## Crystals that contain gallium: minimum direct gap and volume per atom

Listed below are 12 crystals that contain gallium with their minimum direct gap and volume per atom. The values were calculated in SIESTA at the vdW-DF-C09 level. Not all of the crystals here are known to be makeable. Calculations of this kind did not decide this, and some exist only on paper.

```
crystal                    minimum direct gap (eV)  volume per atom (Å³)
Al2GaInO6 (P-3m1)                              2.6                 10.44
LiGaO2 (P6_3/mmc)                              2.7                 11.08
AlGa5N6 (Cm)                                   2.2                 11.44
LaGaO3 (cubic perovskite)                      3.6                 11.72
Ga2Cu2SeS3 (C2)                                0.8                 19.48
Ga6SbAsP4 (C222)                               0.7                 22.43
Ga2SeS (P-6m2)                                 0.9                 23.15
Ga2In2AsP3 (R3m)                               0.4                 24.06
GaSe (P6_3mc)                                  0.7                 24.83
GaAgSe2 (I-42d)                                0.3                 25.29
GaCuTe2 (I-42d)                                0.3                 27.84
GaAgTe2 (I-42d)                                0.2                 30.97
```

Of the crystals in the table, GaAgTe2 had the largest volume per atom, at 30.97 Å³, and Al2GaInO6 the smallest, at 10.44 Å³. Crystals with a larger minimum direct gap mostly had a smaller volume per atom. LaGaO3 and Al2GaInO6 went against this. With a minimum direct gap of 3.6 eV, LaGaO3 exceeded Al2GaInO6, at 2.6 eV, yet the volume per atom of LaGaO3 was 11.72 Å³ and thus larger than the 10.44 Å³ of Al2GaInO6. Of the crystals in the table, 3 contain oxygen. Their volume per atom averaged 11.08 Å³, whereas the others averaged 23.28 Å³.